Volume per atom and density in a set of crystals of space group Cm

The table below gives the volume per atom and density of 17 crystals of space group Cm, calculated with PBE+D3(BJ) in GPAW 26.7.0. The column for mean atomic mass follows from each formula alone and is independent of the calculations.

| crystal | volume per atom (Å³) | mean atomic mass (u) | density (g/cm³) |
|---|---|---|---|
| BiSb3Te5Se | 30.91 | 129.12 | 6.94 |
| Bi4TeSe3S2 | 28.21 | 126.46 | 7.44 |
| Sc2Sb2Te5Se | 27.68 | 105.04 | 6.30 |
| Ge2Se3S | 27.29 | 69.04 | 4.20 |
| Cd4SeS3 | 25.78 | 78.10 | 5.03 |
| GePbAs2 | 25.27 | 107.42 | 7.06 |
| Zr2Sn2Se7S | 24.75 | 83.73 | 5.62 |
| Hf2Se3S | 23.58 | 104.33 | 7.35 |
| Hf3SnSe3S5 | 23.03 | 87.62 | 6.32 |
| ZrHfTaSe6 | 22.94 | 102.72 | 7.44 |
| PtSn2Se4S2 | 22.78 | 90.28 | 6.58 |
| Ga4Te3S3 | 22.78 | 75.79 | 5.53 |
| Hf4Se3S5 | 22.63 | 92.60 | 6.79 |
| SiGe5P6 | 19.61 | 48.09 | 4.07 |
| FeSbS4 | 19.08 | 50.97 | 4.44 |
| Nb2WMoS8 | 17.69 | 60.17 | 5.65 |
| VWS4 | 16.70 | 60.50 | 6.01 |

As a rule, though not without exceptions, the crystals with a higher mean atomic mass are also those with a higher density. BiSb3Te5Se and ZrHfTaSe6 illustrate an exception: the mean atomic mass of BiSb3Te5Se (129.12 u) is higher than that of ZrHfTaSe6 (102.72 u), but the density of BiSb3Te5Se (6.94 g/cm³) is lower than that of ZrHfTaSe6 (7.44 g/cm³).

BiSb3Te5Se has heavier atoms than ZrHfTaSe6, yet each occupies 30.91 Å³ on average against 22.94 Å³. This larger volume per atom accounts for its lower density. The 4 crystals that contain hafnium have a mean density of 6.97 g/cm³, against 5.76 g/cm³ for the rest.